Listed here are 6 point defects in crystals that contain germanium together with their distance to the site's neighbours and maximum gap near the Fermi level. All values were obtained from MS2 calculations carried out in GPAW 26.7.0.

```
crystal,crystal structure,defect,mean distance to neighbours (Å),max. gap near the Fermi level (eV)
Si3Ge4Sn,Amm2,"25% Sb, +2.4% biaxial strain in the (001) plane",2.665,0.3
PtGeO3,Cc,16.7% Ga,2.014,0.7
SiGe7,P3m1,3.57% Ga,2.428,0.3
GeSe,–,"25% Tl, sheet",2.876,0.5
SiGeO4,Cmmm,"25% Ga, −2.25% biaxial strain in the (001) plane",1.925,4.0
Si2GeC3,P3m1,"Ga-doped, cell of 24 atoms",2.059,0.8
```

In most cases, a crystal with a larger maximum gap near the Fermi level than another has the smaller distance to the site's neighbours of the two. The tendency does not hold for GeSe with 25% Tl and SiGe7 with 3.57% Ga: GeSe with 25% Tl has the larger maximum gap near the Fermi level of the two, 0.5 eV against 0.3 eV, but its distance to the site's neighbours, 2.876 Å, is larger than that of SiGe7 with 3.57% Ga, 2.428 Å.